Calculations with SevenNet-l3i5 in SevenNet 0.13.0 supply the lattice parameter c and mean nearest-neighbour distance of 11 crystals of space group P31m that contain phosphorus, and the table collects the results.

```
crystal	c (Å)	mean nearest-neighbour distance (Å)
Al5GaP6	6.372	2.380
Al6Sb3As2P	6.938	2.506
Ga6Sb3As2P	6.876	2.488
Al6AsP5	6.410	2.386
In6SbAs3P2	7.129	2.645
B6Sb3AsP2	5.797	2.067
Al6As5P	6.577	2.438
Mg3Si2GeP6	6.576	2.301
Zn3Si2GeP6	6.287	2.277
B6Sb3As2P	5.793	2.083
In6Sb3As2P	7.399	2.689
```

On the whole, the mean nearest-neighbour distance and the lattice parameter c rise together: where the mean nearest-neighbour distance is larger, the lattice parameter c is mostly larger too, with some exceptions. Al5GaP6 and Mg3Si2GeP6 run against this tendency. Al5GaP6 has the larger mean nearest-neighbour distance (2.380 Å against 2.301 Å), while its lattice parameter c of 6.372 Å is smaller than the 6.576 Å of Mg3Si2GeP6. Of all the crystals in the table, In6Sb3As2P has the largest mean nearest-neighbour distance, at 2.689 Å, whereas B6Sb3AsP2 has the smallest mean nearest-neighbour distance, at 2.067 Å.

Whether all of these crystals can be made is not something calculations of this kind can show, and a number of them exist only on paper.